This table gathers volume per atom and band gap for 10 crystals of space group R-3m. All of them came from LAK calculations run in VASP.

```
crystal    volume per atom (Å³)  band gap (eV)
CsBiF4                   19.897            5.3
InAgO2                   15.431            0.9
ZrHgN2                   14.151            0.4
NiCu                     11.482            0.0
SiC                      11.062            1.2
CoPtO2                   10.808            0.0
Hf2Ti2VN5                10.418            0.0
Li4NF                     9.934            1.1
Zr2AlB6                   9.924            0.0
NaCoO2                    9.543            2.1
```

In this table, the volume per atom and the band gap showed no clear relation to each other.